Calculated values (AM05, VASP) of the net spin moments per atom are tabulated for 9 crystals that contain oxygen. The mean atomic mass requires no calculation beyond the formula.

| crystal | net moment per atom (μB) | mean atomic mass (u) |
|---|---|---|
| TiTaO4 (P-42_1m) | 0.14 | 48.8 |
| LaCrO3 (cubic perovskite) | 0.60 | 47.8 |
| TiVO4 (I-4m2) | 0.16 | 27.1 |
| BaRuO3 (cubic perovskite) | 0.22 | 57.3 |
| NbVW2O8 (Cmm2) | 0.00 | 53.3 |
| CoNi5O6 (P-3m1) | 0.08 | 37.4 |
| Sr2FeBiO6 (Fm-3m) | 0.29 | 53.6 |
| HfV3O8 (P-4m2) | 0.25 | 38.3 |
| MgCuO2 (P-6m2) | 0.09 | 30.0 |

The net spin moment per atom does not follow the mean atomic mass in any clear way here. The net spin moment per atom ranges from 0.00 μB for NbVW2O8 to 0.60 μB for LaCrO3.